Let's look at 8 crystals of three elements. We use VASP with MS-PBEl to calculate their minimum direct gap, effective electron mass and formation energy, and the table sums them up.

```
crystal   structure  minimum direct gap (eV)  electron mass (mₑ)  formation energy (eV/atom)
MgZn4Te5      I-4m2                     1.57               0.113                      -0.529
ScInS2         R-3m                     1.68               0.813                      -1.298
MgHfSe3         R-3                     2.00               0.921                      -1.252
MgSnSe3         R-3                     0.61               0.077                      -0.644
MgTiSe3         R-3                     0.96               1.103                      -1.110
LiYO2      P6_3/mmc                     3.82               0.519                      -2.860
GaB2P3         Imm2                     1.15               0.324                      -0.314
Al4Sb3As       Amm2                     0.86               0.149                      -0.256
```

The formation energy runs from -2.860 eV/atom for LiYO2 up to -0.256 eV/atom for Al4Sb3As. Minimum direct gap and formation energy tend to pull in opposite directions here: a larger minimum direct gap usually comes with a lower formation energy. MgZn4Te5 breaks this: its minimum direct gap is 1.57 eV against 0.96 eV for MgTiSe3, so it has the larger minimum direct gap, yet its formation energy of -0.529 eV/atom is higher than the -1.110 eV/atom of MgTiSe3.